Band gap and formation energy across crystals of space group P-42m

The band gap and formation energy below are computed values. We got them with PBE in VASP, for 10 crystals of space group P-42m. Everything is calculated except the mean atomic mass. That one you read off the formula.

| crystal | band gap (eV) | formation energy (eV/atom) | mean atomic mass (u) |
|---|---|---|---|
| ScAl5Ga2N8 | 3.2 | -1.1516 | 27 |
| ZrTiGe2O8 | 1.4 | -2.2409 | 34 |
| NaSr2LaTi4O12 | 1.8 | -3.1031 | 36 |
| Mg7MnAs4 | 0.0 | -0.2175 | 44 |
| Hf2TiSnO8 | 3.2 | -2.8819 | 54 |
| BaNaGa2InP4 | 0.0 | -0.1752 | 60 |
| InAgO | 0.0 | -0.2642 | 80 |
| MnAg7As4 | 0.0 | 0.1246 | 92 |
| CdPtPb | 0.0 | -0.2059 | 172 |
| GeSnPb14 | 0.0 | 0.2443 | 193 |

The formation energy runs from -3.1031 eV/atom for NaSr2LaTi4O12 up to 0.2443 eV/atom for GeSnPb14. The formation energy and the band gap mostly pull in opposite directions. The crystals with the higher formation energy tend to have the smaller band gap. The trend isn't perfect. Compare ScAl5Ga2N8 with NaSr2LaTi4O12. Formation energy: -1.1516 eV/atom and -3.1031 eV/atom. Band gap: 3.2 eV and 1.8 eV. So ScAl5Ga2N8 has the higher formation energy, but its band gap is larger. Split the table. The 3 crystals that contain titanium have a mean formation energy of -2.7420 eV/atom. The others have -0.2351 eV/atom. Keep in mind that PBE tends to give band gaps below the measured values. Keep this in mind: some of these crystals exist only on paper. Calculations of this kind do not show which ones can be made.